**Calculated elastic constant C11, bulk modulus and elastic constant C13 of crystals that contain selenium**

SIESTA calculations at the vdW-DF-cx level gave the elastic constant C11, bulk modulus and elastic constant C13 of 16 crystals that contain selenium shown in the table.

| crystal | structure | C11 (GPa) | bulk modulus (GPa) | C13 (GPa) |
|---|---|---|---|---|
| ZnPbSeS | R3m | 99 | 70.8 | 55.1 |
| ZnCdSe2 | P3m1 | 79 | 56.6 | 40.9 |
| ScCuSe2 | R-3m | 71 | 55.9 | 43.4 |
| PtSeS | P3m1 | 194 | 54.9 | 38.0 |
| Pb2SeS | R-3m | 93 | 54.4 | 42.5 |
| AlCdSbSe | R3m | 84 | 51.3 | 32.0 |
| MgSe | wurtzite | 66 | 45.5 | 33.4 |
| GeSe2 | CdI2 type | 113 | 43.6 | 32.5 |
| ZrSe2 | CdI2 type | 119 | 39.6 | 12.8 |
| HfSe2 | CdI2 type | 125 | 38.0 | 9.9 |
| SnSe2 | CdI2 type | 100 | 36.3 | 23.7 |
| In2CdSe4 | I-4 | 46 | 35.7 | 30.5 |
| SnSeS | P3m1 | 108 | 35.1 | 17.2 |
| RbSr3AsSe2 | P4/mmm | 80 | 34.2 | 9.4 |
| GaInSe2 | R3m | 75 | 30.2 | 14.1 |
| InSe | R3m | 63 | 27.8 | 15.1 |

Of all crystals in the table, ZnPbSeS has the highest elastic constant C13, at 55.1 GPa. RbSr3AsSe2 has the lowest, at 9.4 GPa. For most crystals in the table, a higher bulk modulus corresponds to a higher elastic constant C13.

One exception is ZrSe2. Its bulk modulus is higher than that of In2CdSe4 (39.6 GPa against 35.7 GPa), but its elastic constant C13, 12.8 GPa, is lower than that of In2CdSe4, 30.5 GPa. The mean elastic constant C13 is 38.2 GPa for the 4 crystals that contain sulfur and 24.8 GPa for all other crystals in the table.

Not all of these crystals are necessarily possible to make, and this is not shown by calculations of this kind. Some exist only on paper.